For 9 crystals that contain tin, the table gives the volumes per atom as calculated with PBEsol+U. The calculations were run in VASP. The mean atomic mass needs no calculation of this kind, since it follows from the formula of each crystal.

| crystal | mean atomic mass (u) | volume per atom (Å³) |
|---|---|---|
| TiSnO4 (I-4m2) | 38 | 12.87 |
| Sr2TiSnO6 (P4/mmm) | 44 | 12.83 |
| HfVSn2O8 (Immm) | 50 | 11.70 |
| SnO2 (rutile) | 50 | 12.23 |
| HfSn3O8 (Cmmm) | 55 | 12.29 |
| TiSnPb2O6 (Pm) | 68 | 13.16 |
| TiSnPb2O6 (P4/mmm) | 68 | 12.90 |
| ZnSnAsP (I2_12_12_1) | 72 | 23.38 |
| ZnSnAs2 (I-42d) | 83 | 24.80 |

The volume per atom ranges from 11.70 Å³ for HfVSn2O8 to 24.80 Å³ for ZnSnAs2. There is a general tendency for the mean atomic mass and the volume per atom to rise together, though not in every case. Compare HfVSn2O8 and TiSnO4: the mean atomic mass is higher for HfVSn2O8 (50 u, against 38 u), but the volume per atom is smaller (11.70 Å³, against 12.87 Å³). Calculations of this kind don't show whether all of these crystals can be made, and some of them exist only on paper.